## Work function and surface energy in films with (10-10) faces

For 15 films with (10-10) faces, the work function and surface energy given below were obtained from LDA calculations performed in VASP.

| crystal | crystal structure | film | work function (eV) | surface energy (J/m²) |
|---|---|---|---|---|
| CoRe3(10-10) | P6_3/mmc | 4.6 Å | 5.006 | 3.689 |
| Ru(10-10) | hcp | 11.6 Å | 5.150 | 3.589 |
| TaN(10-10) | P-62m | 11.9 Å | 4.612 | 3.164 |
| ScAlN2(10-10) | R-3m | 5.2 Å | 4.283 | 3.159 |
| Fe2Ni(10-10) | CdI2 type | 10.1 Å | 4.615 | 2.908 |
| TiMoN2(10-10) | P-3m1 | 7.3 Å | 4.537 | 2.507 |
| TiO(10-10) | P-62m | 11.4 Å | 3.891 | 2.386 |
| CoPd(10-10) | P-3m1 | 9.1 Å | 5.369 | 2.049 |
| RbFeMo2O8(10-10) | P-3m1 | 4.9 Å | 4.985 | 1.966 |
| Pd2Si(10-10) | P-62m | 16.7 Å | 5.048 | 1.871 |
| WN(10-10) | wurtzite | 7.5 Å | 4.656 | 1.771 |
| InNi(10-10) | P6/mmm | 10.4 Å | 4.635 | 1.656 |
| MoN(10-10) | NiAs type | 5.0 Å | 5.282 | 1.320 |
| CuSn(10-10) | NiAs type | 3.5 Å | 4.526 | 0.899 |
| CuO(10-10) | wurtzite | 8.1 Å | 6.063 | 0.755 |

The work function of CuO(10-10), 6.063 eV, is the largest work function in the set. At the other end lies TiO(10-10), with 3.891 eV. No clear relation between work function and surface energy is apparent in this table. TaN(10-10) (4.612 eV) and CuSn(10-10) (4.526 eV) are nearly matched in work function. Their surface energy, by contrast, is 3.164 J/m² and 0.899 J/m², respectively.